This section treats 15 films that contain niobium. The table gives their surface energy and mean nearest-neighbour distance, each computed with SevenNet-l3i5 in SevenNet 0.13.0.

```
crystal        crystal structure    film  surface energy (J/m²)  mean nearest-neighbour distance (Å)
NbNi3(100)                I4/mmm   5.4 Å                    2.0                                 2.53
NbMoN2(11-20)              P-6m2   8.8 Å                    1.2                                 2.09
Nb2AsP(010)                 Imm2   5.1 Å                    2.2                                 2.50
TiNbN2(11-20)               P3m1   9.6 Å                    1.2                                 1.97
NbC(001)               rock salt  11.2 Å                    1.6                                 2.18
TiNbS4(010)                 Cmmm   8.4 Å                    0.1                                 2.37
TiNbC2(110)               P4/mmm   6.6 Å                    1.9                                 2.16
TaNbB2(010)                 Amm2   4.9 Å                    3.7                                 2.15
TaNbO5(010)                   Cm   5.8 Å                    0.6                                 1.87
TiNbO4(100)                I-4m2   5.9 Å                    0.6                                 1.92
NbVO5(010)                    Cm   5.6 Å                    0.4                                 1.76
NbWMo(11-20)                P3m1   6.7 Å                    2.5                                 2.71
TaNb4Mo5(110)             P4/mmm   6.8 Å                    2.2                                 2.75
Ta2NbRu3(110)             P4/mmm   6.5 Å                    1.8                                 2.63
Ta6Nb(100)                  C2/m  15.4 Å                    2.3                                 2.81
```

For the mean nearest-neighbour distance, Ta6Nb(100) marks the upper end of the table at 2.81 Å, and NbVO5(010) marks the lower end at 1.76 Å. A larger mean nearest-neighbour distance tends to go with a higher surface energy in this table. Compare Ta2NbRu3(110) with TaNbB2(010). The mean nearest-neighbour distance of Ta2NbRu3(110) is larger (2.63 Å against 2.15 Å), while its surface energy is lower (1.8 J/m² against 3.7 J/m²).